A worked example: maximum atomic spin moments in crystals of two elements

We calculated the maximum atomic spin moments of 9 crystals of two elements with r2SCAN+rVV10, running the calculations in VASP. The table gathers the results. The structures used here were relaxed beforehand with PBE, another method. One column needs no calculation at all: the mean atomic mass comes straight from the formula.

\begin{tabular}{lrrr}
\hline
crystal & structure & mean atomic mass (u) & max. spin moment of an atom (μB) \\
\hline
MnHg & CsCl type & 127.8 & 4.2 \\
CrSb2 & Pnn2 & 98.5 & 3.1 \\
CuRh & WC type & 83.2 & 0.6 \\
YFe3 & R-3m & 64.1 & 2.6 \\
MnGe & P2\_13 & 63.8 & 2.7 \\
Co2Ge & Pnma & 63.5 & 1.2 \\
MnS & I-4m2 & 43.5 & 4.2 \\
NiO & R-3m & 37.3 & 1.5 \\
CrF2 & P4\_2/mnm & 30.0 & 3.8 \\
\hline
\end{tabular}

Splitting the table helps here. Crystals that contain manganese, 3 in all, average 3.7 μB in maximum atomic spin moment, and the rest average 2.1 μB. For maximum atomic spin moment and mean atomic mass, this table shows no clear relation.